We ran rSCAN in GPAW 26.7.0 on 10 crystals of three elements. What came out is the minimum direct gaps you see in the table. Before these runs, the structures had already been relaxed, using PBE. Everything is calculated except the mean atomic mass. That one you read off the formula.

```
crystal,structure,minimum direct gap (eV),mean atomic mass (u)
Li8HfO6,R-3,6.237,22.00
Sr3PbF8,Pm-3m,6.091,51.84
ZrHf3O8,P-43m,4.877,62.89
ZrHfO4,P-4m2,4.834,55.62
AlGa3O6,R3,3.815,33.21
LuGaO3,P6_3/mmc,3.067,58.54
GaAlP2,P-4m2,2.028,39.66
Al3SbAs2,Imm2,1.437,58.76
Ga4As3P,Amm2,0.919,66.83
HgZnTe2,P3m1,0.335,130.29
```

Put the minimum direct gap next to the mean atomic mass. Mostly, when one goes up, the other goes down. But look at ZrHf3O8 and GaAlP2. ZrHf3O8 has the larger minimum direct gap, 4.877 eV against 2.028 eV. Yet its mean atomic mass is higher: 62.89 u against 39.66 u.

Now group them. Crystals that contain hafnium: 3 of them, mean minimum direct gap 5.316 eV. All the others: mean minimum direct gap 2.527 eV. The minimum direct gap runs from 0.335 eV for HgZnTe2 up to 6.237 eV for Li8HfO6.